# Computed band gap and formation energy for a set of crystals of space group C2/m

The band gap and formation energy shown for these 13 crystals of space group C2/m are calculated values, obtained with r2SCAN in GPAW 26.7.0. Unlike the other columns, the mean atomic mass comes straight from the formula rather than from the calculations.

| crystal | band gap (eV) | formation energy (eV/atom) | mean atomic mass (u) |
|---|---|---|---|
| Mg6CdHgF16 | 4.159 | -3.34 | 31.78 |
| SiGeSn2O8 | 2.272 | -2.01 | 38.84 |
| ScInCu2O4 | 1.478 | -1.93 | 43.86 |
| Mg3SnPb2Se6 | 0.857 | -0.97 | 89.99 |
| Pb8TeSe7 | 0.569 | -0.65 | 146.12 |
| Ta3V2C5 | 0.000 | -0.63 | 70.48 |
| SnPb5Se3S3 | 0.372 | -0.63 | 123.98 |
| Pb4Te3S | 0.965 | -0.53 | 155.46 |
| Co3Ni2Si10 | 0.000 | -0.41 | 38.34 |
| Co2NiRuSi8 | 0.000 | -0.36 | 41.86 |
| TiNbRe2 | 0.000 | -0.29 | 128.30 |
| CoNi2B3 | 0.000 | -0.25 | 34.79 |
| In2Ni3Bi2 | 0.000 | -0.04 | 117.67 |

As a rule, though not without exceptions, the formation energy is lower where the band gap is larger. One pair that goes against it is Pb4Te3S and Pb8TeSe7. Although Pb4Te3S has the larger band gap, 0.965 eV compared with 0.569 eV, its formation energy of -0.53 eV/atom is higher than the -0.65 eV/atom of Pb8TeSe7. The 4 crystals that contain nickel have a mean band gap of 0.000 eV, against 1.186 eV for the rest.